# Calculated formation energy, density, mean nearest-neighbour distance and band gap of crystals that contain arsenic

The table lists the formation energy, density, mean nearest-neighbour distance and band gap of 19 crystals that contain arsenic. All values were calculated with LAK in VASP.

\begin{tabular}{lrrrrr}
\hline
crystal & structure & formation energy (eV/atom) & density (g/cm³) & mean nearest-neighbour distance (Å) & band gap (eV) \\
\hline
SrBiAsO6 & P312 & -1.73 & 5.959 & 1.9680 & 2.1 \\
AlGaSbAs & P3m1 & -0.32 & 4.457 & 2.5535 & 0.0 \\
Ru4AsP & P4mm & -0.18 & 9.617 & 2.3138 & 0.0 \\
NbAs & I4\_1md & -0.71 & 7.617 & 2.6576 & 0.0 \\
Ag6SbAsO8 & P23 & -0.91 & 6.364 & 2.0325 & 0.0 \\
NbAs2 & C2/m & -0.51 & 7.138 & 2.6380 & 0.0 \\
NaAsSe2 & R3m & -0.47 & 4.413 & 2.8225 & 0.9 \\
Sr3AsBr3 & Pm-3m & -2.17 & 3.857 & 3.1440 & 2.0 \\
TaNbAs4 & P2/c & -0.47 & 8.473 & 2.6318 & 0.0 \\
ZnGeAs2 & I-42d & -0.26 & 5.031 & 2.4857 & 0.7 \\
TaNbAs2 & Pc & -0.61 & 9.745 & 2.6409 & 0.0 \\
GaNi5As & P4/mmm & -0.22 & 8.301 & 2.4079 & 0.0 \\
K4CdAs2 & R-3m & -0.54 & 2.548 & 3.0140 & 1.0 \\
Al4AsP3 & P-43m & -0.71 & 2.673 & 2.3981 & 2.1 \\
Ag3AsO4 & P-43n & -0.95 & 6.275 & 1.9824 & 0.3 \\
TaAs2 & C2/m & -0.42 & 9.818 & 2.6286 & 0.0 \\
TaNbAs4 & P2/m & -0.47 & 8.473 & 2.6332 & 0.0 \\
AlAs & NiAs type & -0.16 & 4.617 & 2.6385 & 0.0 \\
AlBAsN & R3m & -0.63 & 4.167 & 1.8076 & 1.0 \\
\hline
\end{tabular}

The mean nearest-neighbour distance and the band gap show no clear relation in this table. Sr3AsBr3 has the largest mean nearest-neighbour distance in the table, 3.1440 Å. The smallest mean nearest-neighbour distance belongs to AlBAsN, with 1.8076 Å. SrBiAsO6 and Ag3AsO4 have nearly the same mean nearest-neighbour distance, 1.9680 Å and 1.9824 Å. Their band gap differs clearly: 2.1 eV against 0.3 eV.